The table lists the band gap and lattice parameter c of 11 crystals with the wurtzite structure, calculated with vdW-DF-cx in SIESTA 5.4.2.

<table>
<tr><th>crystal</th><th>band gap (eV)</th><th>c (Å)</th></tr>
<tr><td>LiF</td><td>7.36</td><td>4.790</td></tr>
<tr><td>LiCl</td><td>5.88</td><td>6.219</td></tr>
<tr><td>BeTe</td><td>2.73</td><td>6.570</td></tr>
<tr><td>ZnS</td><td>2.43</td><td>6.230</td></tr>
<tr><td>GaN</td><td>1.81</td><td>5.232</td></tr>
<tr><td>ZnSe</td><td>1.40</td><td>6.602</td></tr>
<tr><td>ZnO</td><td>0.92</td><td>5.246</td></tr>
<tr><td>CdTe</td><td>0.82</td><td>7.492</td></tr>
<tr><td>SiSn</td><td>0.18</td><td>7.039</td></tr>
<tr><td>PtGe</td><td>0.00</td><td>8.679</td></tr>
<tr><td>WN</td><td>0.00</td><td>6.470</td></tr>
</table>

Of all entries, PtGe has the largest lattice parameter c (8.679 Å) and LiF the smallest lattice parameter c (4.790 Å). Crystals with a larger band gap mostly have a smaller lattice parameter c. BeTe and ZnO go against this tendency. BeTe has the larger band gap (2.73 eV against 0.92 eV), yet its lattice parameter c is larger: 6.570 Å against 5.246 Å. Down the group, the lattice parameter c rises without a break: ZnO 5.246 Å, ZnS 6.230 Å, ZnSe 6.602 Å.